The table below lists density, mean nearest-neighbour distance and minimum direct gap for 11 crystals that contain lithium, all calculated with PBE+D4 in CP2K.

```
crystal,structure,density (g/cm³),mean nearest-neighbour distance (Å),minimum direct gap (eV)
LiAuO2,C2/c,7.51,1.9906,1.453
LiCuBr2,P-4m2,4.31,2.4932,1.581
BaLiH3,cubic perovskite,3.94,2.1439,2.622
LiBr,rock salt,3.61,2.7134,5.046
Li2Te,antifluorite,3.54,2.7834,3.258
Li2Se,antifluorite,2.94,2.5720,3.490
NaLi2As,Heusler,2.85,2.7667,1.595
LiICl2,R-3m,2.70,2.3270,1.924
Li2O,antifluorite,2.05,1.9898,5.385
LiPH2O2,C2/m,1.60,1.5418,5.395
NaLiC2,Imm2,1.47,1.8195,3.765
```

In most cases, a crystal whose minimum direct gap is larger has a lower density. Compared with LiICl2, LiBr has a larger minimum direct gap, 5.046 eV against 1.924 eV. Even so, its density of 3.61 g/cm³ is higher than that of LiICl2, 2.70 g/cm³.

In the comparison of BaLiH3 with NaLi2As, too, the tendency does not hold. With 2.622 eV, BaLiH3 has the larger minimum direct gap of the two (NaLi2As: 1.595 eV), yet its density of 3.94 g/cm³ is higher than the 2.85 g/cm³ found for NaLi2As. LiPH2O2 shows the largest minimum direct gap in the table (5.395 eV), while LiAuO2 shows the smallest (1.453 eV).